A table of Poisson's ratio and minimum optical phonon frequency for crystals that contain titanium

The table below lists the Poisson's ratio and minimum optical phonon frequency of 11 crystals that contain titanium, calculated with SevenNet-0 in SevenNet.

\begin{tabular}{lrr}
\hline
crystal & Poisson's ratio & min. optical phonon at Γ (cm⁻¹) \\
\hline
TiAl2Ag (P4/mmm) & 0.3682 & 89.82 \\
TiRuPb2O6 (Fm-3m) & 0.3926 & -127.21 \\
HfTi2C3 (P-3m1) & 0.2651 & 131.86 \\
Hf2Ti3MoN6 (Cm) & 0.3495 & 80.67 \\
TiAl2Cu (P4/mmm) & 0.3529 & 116.61 \\
TiSiO4 (P2\_1) & -0.0209 & 34.76 \\
Ti2SiGeO8 (C2/m) & 0.2599 & 88.81 \\
Ti2V (P-6m2) & 0.4224 & -93.72 \\
TiVGe4 (F222) & 0.3331 & 77.09 \\
Sr2TiPbO6 (P4/mmm) & 0.2585 & -250.51 \\
TiTaCo3Ru3 (P-4m2) & 0.4170 & 78.26 \\
\hline
\end{tabular}

The Poisson's ratio ranges from -0.0209 for TiSiO4 up to 0.4224 for Ti2V. The minimum optical phonon frequency does not follow the Poisson's ratio in any clear way here. Averaged over the 4 crystals that contain oxygen, the Poisson's ratio is 0.2225. The remaining crystals average 0.3583. Ti2V and TiTaCo3Ru3 have nearly the same Poisson's ratio (0.4224 and 0.4170), but their minimum optical phonon frequency differs clearly: −93.72 cm⁻¹ against 78.26 cm⁻¹. The table lists imaginary frequencies as negative numbers. If one appears, the structure is not stable in this form.